The numbers below are calculated, not measured: maximum atomic spin moment, gap between filled and empty levels and defect formation energy for 8 point defects in crystals that contain chlorine, obtained with PBE+D3(BJ) in the unnamed code.

```
crystal,crystal structure,defect,max. spin moment of an atom (μB),gap between filled and empty levels (eV),defect formation energy (eV)
Ta2Br5Cl3,Cm,"Br vacancy (site 2 of 3), cell of 29 atoms",0.21,0.05,2.35
ZrPCl,P3m1,"Cl vacancy, +2.4% biaxial strain in the (0001) plane, cell of 26 atoms",0.06,0.00,3.94
HfNCl,R-3m,"Hf vacancy, +1.6% biaxial strain in the (0001) plane, cell of 23 atoms",0.42,0.30,11.94
ScCl3,R-3,"Cl vacancy, +1.5% biaxial strain in the (0001) plane, cell of 31 atoms",0.14,0.04,3.90
Nb2Br5Cl3,Cm,"Nb vacancy, cell of 29 atoms",0.45,0.52,3.81
VBrCl,Cm,"Br vacancy, cell of 35 atoms",2.42,0.35,3.73
MgCl2,CdI2 type,"Mg vacancy, cell of 26 atoms",0.24,0.00,7.91
CdCl2,R-3m,"Cl interstitial, cell of 49 atoms",0.41,0.64,3.32
```

Looking down the columns, crystals with a larger maximum atomic spin moment usually also show a larger gap between filled and empty levels. For the Br vacancy in VBrCl and the Cl interstitial in CdCl2, the maximum atomic spin moment is 2.42 μB and 0.41 μB, and the gap between filled and empty levels is 0.35 eV and 0.64 eV. Here the crystal with the larger maximum atomic spin moment has the smaller gap between filled and empty levels, against the tendency. All defects here are neutral. Their energies refer to atoms exchanged with the pure elements.